### Selected films with (010) faces that contain phosphorus: calculated minimum direct gap, electron affinity and surface energy

This table contains calculated minimum direct gap, electron affinity and surface energy for 17 films with (010) faces that contain phosphorus. Method: PBEsol. Code: GPAW 26.7.0.

```
crystal	crystal structure	film	minimum direct gap (eV)	electron affinity (eV)	surface energy (J/m²)
B4PN3(010)	Cm	6.8 Å	2.5	3.6	0.650
Al5As3P2(010)	Cm	4.0 Å	2.2	3.8	0.719
Al2B3P5(010)	Cm	3.4 Å	1.6	4.2	0.863
AlIn2P3(010)	Cc	18.2 Å	1.5	4.3	0.835
Al2InAs2P(010)	Cm	8.1 Å	1.4	4.2	0.744
Al3As2P(010)	Cc	11.9 Å	1.4	4.5	0.899
Si2P2S(010)	Cmc2_1	12.5 Å	1.3	4.4	0.745
AlBPN(010)	Cm	6.1 Å	1.2	3.8	0.813
AlInAsP(010)	Pm	18.4 Å	1.2	4.3	0.701
Al4Sb2AsP(010)	Cm	8.3 Å	1.1	4.3	0.686
GaIn2AsP2(010)	Imm2	8.2 Å	1.1	4.0	0.718
GaIn2P3(010)	Imm2	18.2 Å	1.1	4.0	0.769
Al6SbAsP4(010)	Cm	17.9 Å	1.0	4.6	0.978
AlBP2(010)	Cm	6.6 Å	0.9	4.4	1.028
Al2In3SbP4(010)	Cm	6.2 Å	0.7	4.8	0.729
Ga4As3P(010)	Cm	6.0 Å	0.5	4.9	0.762
Sb4AsPS4(010)	Cm	7.9 Å	0.4	4.9	0.541
```

A larger minimum direct gap mostly goes with a smaller electron affinity in these crystals. The trend does not hold for Al3As2P(010) relative to GaIn2AsP2(010): minimum direct gap 1.4 eV against 1.1 eV, electron affinity 4.5 eV against 4.0 eV. The crystal with the larger minimum direct gap thus has the larger electron affinity. Within the table, the 4 crystals that contain antimony show a mean minimum direct gap of 0.8 eV, compared with 1.4 eV for those that do not. Extremes of minimum direct gap: maximum 2.5 eV (B4PN3(010)), minimum 0.4 eV (Sb4AsPS4(010)).